Results for scandium vacancies: outward shift of the neighbours and maximum shift of a host atom

The table covers 10 scandium vacancies. Its columns give the outward shift of the neighbours and maximum shift of a host atom. Every value comes from a calculation with PET-OMAD-S in UPET.

| crystal | crystal structure | defect | mean outward shift of neighbours (Å) | max. shift of a host atom (Å) |
|---|---|---|---|---|
| Sc4GaPt3 | R-3m | Sc vacancy (8-fold site), cell of 31 atoms | -0.26 | 0.85 |
| Sc5Ta5Ge6 | Pm | Sc vacancy (site 4 of 4), cell of 31 atoms | -0.01 | 0.32 |
| YSc5N6 | P-3m1 | Sc vacancy (site 2 of 3), cell of 35 atoms | 0.16 | 0.16 |
| ScC | rock salt | Sc vacancy, cell of 53 atoms | 0.15 | 0.15 |
| Sc3AlN4 | C2/m | Sc vacancy (site 2 of 3), cell of 47 atoms | 0.11 | 0.14 |
| ScAl2As3 | P-6m2 | Sc vacancy, cell of 23 atoms | 0.05 | 0.10 |
| ScNbB2 | Pmc2_1 | Sc vacancy, cell of 31 atoms | 0.03 | 0.10 |
| YSc3B8 | P6/mmm | Sc vacancy, cell of 23 atoms | 0.02 | 0.04 |
| ScPdSb | half-Heusler | Sc vacancy, cell of 23 atoms | 0.04 | 0.04 |
| ScRh3B | Pm-3m | Sc vacancy, cell of 39 atoms | 0.02 | 0.02 |

The table shows no clear relation between the outward shift of the neighbours and the maximum shift of a host atom. The Sc vacancy in Sc4GaPt3 has the largest maximum shift of a host atom in the table, at 0.85 Å. The Sc vacancy in ScRh3B has the smallest, at 0.02 Å.